The table below lists the band gaps of 7 crystals that contain tellurium, as calculated with SCAN in VASP. The crystal structures had been relaxed with PBEsol before these calculations. The mean atomic mass is included for reference. It is obtained from the formula, not from the calculations.

\begin{tabular}{lrrr}
\hline
crystal & structure & band gap (eV) & mean atomic mass (u) \\
\hline
SnPbTeS & Pmm2 & 0.00 & 121.4 \\
Ge2Sb2Te3Se2 & Cm & 0.00 & 103.3 \\
Cd2TeS & P-4m2 & 0.82 & 96.1 \\
Cs2CdTe2O6 & R-3m & 3.92 & 66.3 \\
Pb3TeSe2 & P2\_1/m & 0.61 & 151.2 \\
Li4TeSeO8 & Amm2 & 2.98 & 25.9 \\
Ni3TeO6 & R3 & 1.11 & 40.0 \\
\hline
\end{tabular}

A higher mean atomic mass tends to go with a smaller band gap in this table. An exception is found in Pb3TeSe2 and Ge2Sb2Te3Se2: Pb3TeSe2 has the higher mean atomic mass of the two (151.2 u against 103.3 u), yet its band gap is larger than that of Ge2Sb2Te3Se2 (0.61 eV against 0.00 eV). The mean band gap is 2.67 eV among the 3 crystals that contain oxygen and 0.36 eV among those that do not.